### Band gaps of crystals that contain selenium

The table lists the band gaps of 10 crystals that contain selenium, calculated with GLLB-SC in GPAW. The structures come from a prior relaxation with HSE06. We obtain the mean atomic mass from the formula, not from the calculations.

| crystal | band gap (eV) | mean atomic mass (u) |
|---|---|---|
| Mg2SeS (P-4m2) | 5.388 | 39.9 |
| BeSe (NiAs type) | 1.180 | 44.0 |
| GaAgSe2 (I-42d) | 1.117 | 83.9 |
| MgCd2HgSe4 (I-42m) | 1.636 | 95.7 |
| Ba3Se2S (Immm) | 4.139 | 100.3 |
| Bi2SeO2 (I4/mmm) | 1.632 | 105.8 |
| CdPb2SeS2 (P-3m1) | 1.322 | 111.7 |
| Pt8SeS7 (P1) | 0.800 | 116.5 |
| HgPb2SeS2 (P-3m1) | 0.698 | 126.3 |
| HgPbSe2 (P-4m2) | 0.719 | 141.4 |

Of all entries, Mg2SeS reaches the largest band gap (5.388 eV), while HgPb2SeS2 stays at the smallest (0.698 eV). A higher mean atomic mass tends to go with a smaller band gap.

Ba3Se2S breaks the pattern relative to BeSe. Its mean atomic mass is higher (100.3 u against 44.0 u), and still its band gap is larger (4.139 eV against 1.180 eV). Bi2SeO2 and GaAgSe2 also break the tendency: Bi2SeO2 has the higher mean atomic mass (105.8 u against 83.9 u), yet its band gap is larger than that of GaAgSe2 (1.632 eV against 1.117 eV).